Using HLE16 in VASP, we calculated the band gaps of 16 crystals that contain selenium, and the results are listed below. For the record, r2SCAN was used to relax the crystal structures before these values were calculated. The mean atomic mass is not a calculated result. It follows directly from the formula.

```
crystal               band gap (eV)  mean atomic mass (u)
BaSe3 (C2/m)                   0.00                    94
Ta2Se5 (C2/c)                  0.16                   108
FeAsSe (P2_1/c)                0.33                    70
BaSe3 (Cmcm)                   1.10                    94
BaSe3 (P4/mbm)                 1.18                    94
BaSe3 (P-42_1m)                1.51                    94
AlGaCu2Se2S2 (C2)              1.99                    56
ZnSe (zinc blende)             2.62                    72
MgSe (NiAs type)               2.95                    52
Mg6Se5S (P-62m)                3.09                    48
MgZn3SeS3 (P3m1)               3.10                    49
LiGaSeS (I2_12_12_1)           3.38                    47
Mg3ZnSe4 (P-43m)               3.47                    57
Mg3SeS2 (Cmcm)                 3.77                    36
Mg6SeS5 (P-62m)                3.97                    32
BeSe (zinc blende)             4.10                    44
```

At the top end of the band gap range sits BeSe with 4.10 eV, and at the bottom end sits BaSe3 (C2/m) with 0.00 eV. Crystals with a higher mean atomic mass tend to have a smaller band gap, though there are exceptions. Exceptions exist. Take BaSe3 (P-42_1m): its mean atomic mass, 94 u, is higher than that of FeAsSe, 70 u. Yet its band gap, 1.51 eV, is larger than that of FeAsSe, 0.33 eV. Likewise, the mean atomic mass of Mg3ZnSe4 (57 u) is higher than that of Mg6Se5S (48 u), yet the band gap of Mg3ZnSe4 is larger, at 3.47 eV against 3.09 eV.